Table of band gap, maximum zone-centre phonon frequency without LO shift and minimum optical phonon frequency for crystals of space group P-4m2

The 17 crystals of space group P-4m2 in the table are listed with their band gap, maximum zone-centre phonon frequency without LO shift and minimum optical phonon frequency. These were obtained from calculations with rev-vdW-DF2 in CP2K 2026.2.

```
crystal      band gap (eV)  max. phonon at Γ, no LO shift (cm⁻¹)  min. optical phonon at Γ (cm⁻¹)
Al2SbP               0.652                                   373                            97.17
Zn2TeS               0.715                                   258                          −109.14
Ga3CuAs2Se2          0.000                                   267                           −37.93
AlInP2               1.512                                   402                            97.41
LiInTe2              0.731                                   339                            41.28
Ga3AuAs2Se2          0.000                                   275                          −104.77
ZnCdSe2              0.562                                   182                           −62.98
SiGe7                0.000                                   369                            64.98
Cd2SeS               0.575                                   241                            43.13
Zn2TeSe              0.695                                   196                          −129.27
AlInAs2              0.427                                   336                            65.55
Cd2TeSe              0.276                                   163                            39.73
Zn2SeS               1.325                                   280                            60.25
InCuTe2              0.000                                   171                            40.01
ZnCdTe2              0.579                                   147                           −60.97
PbC3                 0.000                                   853                           −31.93
In2AsP               0.000                                   283                            54.20
```

Sorting by the band gap does not give any clear pattern in the minimum optical phonon frequency. Of the crystals in the table, 3 contain sulfur. Their mean band gap is 0.872 eV, against 0.388 eV for the remaining ones. Imaginary phonon frequencies are listed in the table as negative numbers. Where one occurs, the structure is unstable in the given form.